Crystals of space group P3m1 that contain oxygen: density, minimum optical phonon frequency and maximum zone-centre phonon frequency without LO shift

The table lists density, minimum optical phonon frequency and maximum zone-centre phonon frequency without LO shift for 12 crystals of space group P3m1 that contain oxygen, calculated with MACE-MPA-0 in MACE.

| crystal | density (g/cm³) | min. optical phonon at Γ (cm⁻¹) | max. phonon at Γ, no LO shift (cm⁻¹) |
|---|---|---|---|
| LaAgTeO | 6.25 | 31 | 323.54 |
| MgCd2Sn3O6 | 5.70 | -36 | 446.67 |
| ZrTaNbO6 | 7.85 | 64 | 530.35 |
| LaLu2TiO6 | 8.11 | -50 | 535.46 |
| Mg3Zn2HgO6 | 5.29 | 23 | 555.10 |
| ZrHfSnPb3O9 | 8.65 | 25 | 730.93 |
| ZrNbSiO6 | 5.65 | -314 | 777.53 |
| Sr3ZrHfRuO9 | 6.23 | -89 | 792.42 |
| CaGeCO | 3.43 | -53 | 813.60 |
| CdSiCO | 5.00 | -251 | 958.88 |
| TiSi2GeO8 | 2.12 | -179 | 1121.17 |
| Si3SnO8 | 2.32 | -207 | 1193.12 |

Crystals with a higher density mostly have a lower maximum zone-centre phonon frequency without LO shift. ZrHfSnPb3O9 is an exception: its density is higher than that of MgCd2Sn3O6 (8.65 g/cm³ against 5.70 g/cm³), yet its maximum zone-centre phonon frequency without LO shift is higher (730.93 cm⁻¹ against 446.67 cm⁻¹). Another exception: Sr3ZrHfRuO9 exceeds Mg3Zn2HgO6 in density (6.23 g/cm³ against 5.29 g/cm³), while its maximum zone-centre phonon frequency without LO shift of 792.42 cm⁻¹ is higher than the 555.10 cm⁻¹ of Mg3Zn2HgO6. Although LaAgTeO and Sr3ZrHfRuO9 have almost equal density (6.25 g/cm³, 6.23 g/cm³), the maximum zone-centre phonon frequency without LO shift is 323.54 cm⁻¹ for LaAgTeO and 792.42 cm⁻¹ for Sr3ZrHfRuO9. At 8.65 g/cm³, the density of ZrHfSnPb3O9 is the highest density in the table. At 2.12 g/cm³, that of TiSi2GeO8 is the lowest density. A negative phonon frequency in the table marks an imaginary mode, which means that the structure is not stable as given.